Calculations with PBE+D3(BJ), run in VASP 6.6.1, supplied the maximum gap near the Fermi level and maximum atomic spin moment of the 11 point defects in crystals that contain nitrogen collected in the table below. These calculations started from structures already relaxed with PBEsol.

```
crystal   crystal structure                                                                 defect  max. gap near the Fermi level (eV)  max. spin moment of an atom (μB)
AlN                wurtzite  N vacancy, +2.4% biaxial strain in the (0001) plane, cell of 47 atoms                                 3.0                             0.046
CaGeN2                I-42d                                             Sb-doped, cell of 32 atoms                                 1.8                             0.122
Si5GeN8                  Pm                              N vacancy (site 2 of 8), cell of 27 atoms                                 1.6                             0.209
MgGeN2                 R-3m                                              C-doped, cell of 28 atoms                                 1.8                             0.219
Si3N4                P6_3/m                                       N interstitial, cell of 29 atoms                                 2.1                             0.291
LiCSN                P6_3mc                                                                  25% O                                 1.5                             0.299
Ge3N4                  P31c                                       N interstitial, cell of 29 atoms                                 0.7                             0.320
Si3Ge3N8                P-6                                              C-doped, cell of 28 atoms                                 1.4                             0.362
GaAlN2               Pmc2_1                                           Al vacancy, cell of 31 atoms                                 2.3                             0.427
SiGe5N8                  Cc                             Ge vacancy (site 5 of 5), cell of 27 atoms                                 1.8                             0.634
Si2GeN4              P2_1/m                             Si vacancy (site 2 of 2), cell of 41 atoms                                 2.9                             0.717
```

The N interstitial in Ge3N4 has the smallest maximum gap near the Fermi level in the table (0.7 eV), and the N vacancy in AlN the largest (3.0 eV). In this set of crystals, the maximum atomic spin moment does not appear to depend in any clear way on the maximum gap near the Fermi level.